The following entries cover 6 crystals of space group I4mm. Their volume per atom and net spin moment per atom are calculated values, obtained with rev-vdW-DF2 in VASP. Unlike the other columns, the mean atomic mass comes from the formula rather than from the calculations.

```
crystal	volume per atom (Å³)	net moment per atom (μB)	mean atomic mass (u)
CuPb3O4	19.191	0.000	93.6
CuSn3O4	17.430	0.049	60.5
ZnCuSn6O8	17.264	0.018	60.6
TiMnPbO4	12.666	0.429	53.4
MgCu3O4	12.109	0.099	34.9
MnAsO3	11.850	0.186	35.6
```

Crystals with a larger volume per atom tend to have a smaller net spin moment per atom, although the relation is not strict. The tendency does not hold for CuSn3O4 and ZnCuSn6O8. With a volume per atom of 17.430 Å³, CuSn3O4 exceeds ZnCuSn6O8 (17.264 Å³), while its net spin moment per atom of 0.049 μB is larger than the 0.018 μB of ZnCuSn6O8. At one end of the range stands TiMnPbO4, with a net spin moment per atom of 0.429 μB. At the other stands CuPb3O4, with 0.000 μB.